### Computed work function, density of states near the Fermi level, surface energy and net spin moment per atom of selected films that contain iron

This table contains calculated values of work function, density of states near the Fermi level, surface energy and net spin moment per atom for 8 films that contain iron. All calculations were done in GPAW 26.7.0 using PBE.

```
crystal         crystal structure   film  work function (eV)  DOS within 0.2 eV of the Fermi level (states/eV per atom)  surface energy (J/m²)  net moment per atom (μB)
FeAuSe2(11-20)                R3m  4.1 Å                5.32                                                       1.09                  0.143                       1.0
FeCo2Pt3(010)                C2/m  5.7 Å                5.03                                                       1.19                  2.142                       1.4
FeCo(010)                    Cmmm  6.1 Å                4.88                                                       0.81                  2.263                       2.3
Fe3Si(111)             Cu3Au type  4.1 Å                4.79                                                       1.09                  1.898                       1.7
FeCo4(001)                   Immm  6.3 Å                4.50                                                       1.10                  2.423                       1.9
FeCu3(110)                 P4/mmm  5.4 Å                4.46                                                       0.75                  1.656                       0.7
TaFeN2(11-20)               P-6m2  4.4 Å                4.03                                                       0.60                  1.896                       0.6
ZrTiFe2H2(010)               Amm2  9.0 Å                3.46                                                       0.58                  1.559                       0.2
```

There is a tendency for the net spin moment per atom to be larger in crystals whose surface energy is higher. This does not hold for TaFeN2(11-20) and FeAuSe2(11-20): TaFeN2(11-20) has the higher surface energy of the two, 1.896 J/m² compared with 0.143 J/m², while its net spin moment per atom of 0.6 μB is smaller than the 1.0 μB of FeAuSe2(11-20). Averaged over the 3 crystals that contain cobalt, the surface energy is 2.276 J/m², compared with 1.430 J/m² for the remaining crystals.